**Gap between filled and empty levels and maximum atomic spin moment for a set of point defects in crystals that contain titanium**

Calculations with revTPSS in VASP 6.6.1 gave the gap between filled and empty levels and maximum atomic spin moment of 6 point defects in crystals that contain titanium, which are listed here. All structures were relaxed with PBEsol before these calculations.

| crystal | crystal structure | defect | gap between filled and empty levels (eV) | max. spin moment of an atom (μB) |
|---|---|---|---|---|
| ZrTiO4 | I-4m2 | Zr vacancy, −1% biaxial strain in the (001) plane, cell of 29 atoms | 0.000 | 0.9 |
| BaTi2PbO6 | Pmm2 | 16.7% N | 0.000 | 0.6 |
| TiO2 | C2 | N-doped, cell of 24 atoms | 0.874 | 0.5 |
| HfTiPb2O6 | R3m | 25% Ag | 0.192 | 0.3 |
| HfTiO4 | Pmc2_1 | In-doped, cell of 24 atoms | 0.164 | 0.3 |
| Zr2HfTiO8 | P-42m | La-doped, cell of 24 atoms | 0.000 | 0.1 |

No consistent relation between the maximum atomic spin moment and the gap between filled and empty levels is apparent here.